**Calculated density of states near the Fermi level, substitution energy and maximum atomic spin moment of germanium-doped crystals**

In this exercise we work with 7 germanium-doped crystals, whose density of states near the Fermi level, substitution energy and maximum atomic spin moment were computed at the PBEsol level in VASP 6.6.1.

| crystal | crystal structure | defect | DOS within 0.4 eV of the Fermi level (states/eV per atom) | substitution energy (eV) | max. spin moment of an atom (μB) |
|---|---|---|---|---|---|
| Al2CuO4 | spinel | Ge-doped, cell of 28 atoms | 0.5 | 2.7 | 0.545 |
| VO2 | P4_2/mnm | Ge-doped, cell of 24 atoms | 0.5 | 2.3 | 1.179 |
| SrMn2As2 | P-3m1 | Ge-doped, cell of 30 atoms | 0.8 | 1.0 | 2.583 |
| Fe3Si | Fm-3m | Ge-doped, cell of 32 atoms | 0.8 | 0.9 | 2.479 |
| Co3RuSi4 | R3 | Ge-doped, cell of 32 atoms | 0.5 | 0.9 | 0.272 |
| Na2Mn2SbAs | P4mm | Ge-doped, cell of 24 atoms | 0.6 | 0.1 | 2.225 |
| Fe8Co3Ni | Pm-3m | Ge-doped, cell of 24 atoms | 0.9 | -1.5 | 2.689 |

Reading down the column, Ge-doped Fe8Co3Ni has the largest maximum atomic spin moment, 2.689 μB, and Ge-doped Co3RuSi4 the smallest, 0.272 μB. If the rows are compared pairwise, the one with the larger maximum atomic spin moment usually also has the higher density of states near the Fermi level.

The defects are neutral, and their energies are for atoms exchanged with the pure elements.